## Calculated density of states near the Fermi level and work function for films with (001) faces that contain nitrogen

The table below lists the density of states near the Fermi level and work function of 7 films with (001) faces that contain nitrogen, all calculated with PBE in GPAW 26.7.0. All calculations start from structures relaxed with PBEsol.

```
crystal        crystal structure    film  DOS within 0.2 eV of the Fermi level (states/eV per atom)  work function (eV)
ZrHfN2(001)             I4_1/amd   9.0 Å                                                       0.38                2.16
ZrN(001)               rock salt   9.1 Å                                                       0.42                2.19
HfN(001)               rock salt  13.5 Å                                                       0.28                2.21
TiN(001)               rock salt   6.3 Å                                                       0.39                2.91
Zr2HfN3(001)                Immm   4.8 Å                                                       0.61                3.08
Ti3Nb2N5(001)               Immm  22.8 Å                                                       0.46                3.47
Ti2N(001)               I4_1/amd  11.0 Å                                                       0.60                3.50
```

Of all entries, Zr2HfN3(001) shows the highest density of states near the Fermi level (0.61 states/eV per atom). At the other end stands HfN(001), with 0.28 states/eV per atom. There is a general tendency for the work function to increase along with the density of states near the Fermi level, with some departures from it. A case that does not fit is the comparison of ZrHfN2(001) (density of states near the Fermi level 0.38 states/eV per atom, work function 2.16 eV) with HfN(001) (density of states near the Fermi level 0.28 states/eV per atom, work function 2.21 eV), where the higher density of states near the Fermi level is accompanied by a smaller work function.